# The volume per atom and density of crystals that contain lead

The table below gives the volume per atom and density of 14 crystals that contain lead, calculated with PBEsol in Quantum ESPRESSO. Unlike the other values, the mean atomic mass is fixed by the formula and was not calculated.

\begin{tabular}{lrrrr}
\hline
crystal & structure & volume per atom (Å³) & mean atomic mass (u) & density (g/cm³) \\
\hline
AgAuPb8 & C222 & 28.202 & 196 & 11.555 \\
Pb2TeSe & Pmma & 31.340 & 155 & 8.225 \\
PbI2 & rutile & 44.871 & 154 & 5.687 \\
HgPb5Se2S4 & P-6m2 & 31.378 & 127 & 6.715 \\
BaPb3Se2S2 & R-3m & 28.552 & 123 & 7.131 \\
Zr2SiPb & Pmn2\_1 & 20.663 & 104 & 8.393 \\
Al2Pb & CdI2 type & 21.924 & 87 & 6.593 \\
MoPb2O5 & C2/m & 17.136 & 74 & 7.151 \\
PbZrO3 & Cmcm & 13.940 & 69 & 8.254 \\
Zr2TiSnPb4O12 & I4mm & 13.723 & 68 & 8.288 \\
Na4Li8Hg3Pb & Pm-3m & 20.188 & 60 & 4.917 \\
Sr2ZrPbO6 & Fm-3m & 14.507 & 57 & 6.521 \\
CaNb2PbO6 & P4/mmm & 12.873 & 53 & 6.825 \\
Ca2ZrPbO6 & P4/mmm & 14.181 & 47 & 5.557 \\
\hline
\end{tabular}

The volume per atom ranges from 12.873 Å³ for CaNb2PbO6 to 44.871 Å³ for PbI2. Crystals with a larger volume per atom tend to have a higher mean atomic mass as well.

HgPb5Se2S4 is an exception: its volume per atom is larger than that of AgAuPb8 (31.378 Å³ against 28.202 Å³), yet its mean atomic mass is lower (127 u against 196 u). The comparison of Na4Li8Hg3Pb with PbZrO3 gives a further exception. The volume per atom is 20.188 Å³ for Na4Li8Hg3Pb and 13.940 Å³ for PbZrO3, so Na4Li8Hg3Pb has the larger volume per atom, yet its mean atomic mass of 60 u is lower than the value of 69 u for PbZrO3.